Calculated maximum atomic spin moment and density of states near the Fermi level in crystals of four elements

The table lists maximum atomic spin moment and density of states near the Fermi level for 9 crystals of four elements. All values were calculated with LDA in GPAW 26.7.0. These calculations start from structures relaxed with PBE+D3(BJ).

| crystal | structure | max. spin moment of an atom (μB) | DOS within 0.2 eV of the Fermi level (states/eV per atom) |
|---|---|---|---|
| VRhGe2Te6 | R3 | 1.82 | 0.473 |
| VPt2Te2Se4 | P-3m1 | 1.50 | 0.508 |
| ZrHfVTe6 | P3m1 | 1.17 | 0.500 |
| HfTaVTe6 | P3m1 | 0.90 | 0.620 |
| TaReSeS3 | P3m1 | 0.00 | 0.707 |
| ReWSe2S2 | P-6m2 | 0.00 | 0.518 |
| VMoSeS3 | P3m1 | 0.00 | 0.532 |
| TaReTeSe3 | P3m1 | 0.00 | 0.862 |
| ScVSe2O2 | P-6m2 | 0.00 | 0.693 |

The density of states near the Fermi level is highest for TaReTeSe3 (0.862 states/eV per atom). It is lowest for VRhGe2Te6 (0.473 states/eV per atom). The maximum atomic spin moment and the density of states near the Fermi level tend to move in opposite directions in this table. One exception is HfTaVTe6. Its maximum atomic spin moment of 0.90 μB exceeds the 0.00 μB of ReWSe2S2. Its density of states near the Fermi level, 0.620 states/eV per atom, is nevertheless higher than the 0.518 states/eV per atom of ReWSe2S2.